# Calculated density of states near the Fermi level, lattice parameter c and volume per atom of crystals of space group Pmc2_1 that contain germanium

The table lists the density of states near the Fermi level, lattice parameter c and volume per atom of 6 crystals of space group Pmc2_1 that contain germanium, which we calculate with r2SCAN in GPAW.

| crystal | DOS within 0.2 eV of the Fermi level (states/eV per atom) | c (Å) | volume per atom (Å³) |
|---|---|---|---|
| PdIrGe2 | 0.17 | 5.573 | 15.84 |
| Pt2SiGe | 0.22 | 5.715 | 15.83 |
| PdPtGe2 | 0.25 | 5.766 | 16.30 |
| Ni2SiGe | 0.28 | 5.237 | 12.62 |
| NiPtGe2 | 0.28 | 5.527 | 14.84 |
| TiPtSiGe | 0.51 | 5.891 | 16.10 |

Ni2SiGe gives the smallest volume per atom we find in this table, 12.62 Å³, while PdPtGe2 gives the largest volume per atom, 16.30 Å³. In most cases, a larger volume per atom goes with a larger lattice parameter c. PdIrGe2 and Pt2SiGe go against this tendency. The volume per atom of PdIrGe2 is larger (15.84 Å³ against 15.83 Å³), yet its lattice parameter c is smaller (5.573 Å against 5.715 Å).